For 14 point defects in crystals that contain fluorine, we calculated the outward shift of the neighbours and maximum shift of a host atom with PBE as implemented in VASP.

| crystal | crystal structure | defect | mean outward shift of neighbours (Å) | max. shift of a host atom (Å) |
|---|---|---|---|---|
| BaZnAsF | P4/nmm | F vacancy, cell of 31 atoms | 0.2 | 0.211 |
| MgF2 | P4_2/mnm | Mg vacancy, −1.6% biaxial strain in the (001) plane, cell of 23 atoms | 0.2 | 0.192 |
| BaSrI2F2 | Imma | Ba-on-Sr antisite, cell of 24 atoms | 0.1 | 0.102 |
| Ca3PbF8 | Pm-3m | Pb-on-Ca antisite, cell of 24 atoms | 0.1 | 0.110 |
| MnZnF4 | Cmmm | Mn vacancy, cell of 23 atoms | 0.2 | 0.297 |
| Na5AgF6 | P2/m | F vacancy (site 3 of 4), cell of 23 atoms | 0.2 | 0.221 |
| K2NiF4 | I4/mmm | F vacancy (2-fold site), cell of 27 atoms | -0.1 | 0.310 |
| BaLiGaF6 | P312 | F vacancy, cell of 26 atoms | 0.1 | 0.323 |
| CuSnPF | P4/mmm | Cu vacancy, cell of 31 atoms | 0.1 | 0.188 |
| KNiF3 | cubic perovskite | Ni vacancy, cell of 39 atoms | 0.2 | 0.200 |
| FeCoF4 | Cmmm | Co vacancy, cell of 23 atoms | 0.2 | 0.233 |
| PbClF | P4/nmm | Pb vacancy, cell of 23 atoms | 0.3 | 0.466 |
| Cs3TeF | Pm-3m | Te vacancy, cell of 34 atoms | 0.1 | 0.099 |
| GaF3 | R-3c | Ga vacancy, cell of 31 atoms | 0.0 | 0.604 |

The maximum shift of a host atom is largest for the Ga vacancy in GaF3 and smallest for the Te vacancy in Cs3TeF. The outward shift of the neighbours does not follow the maximum shift of a host atom in any clear way here.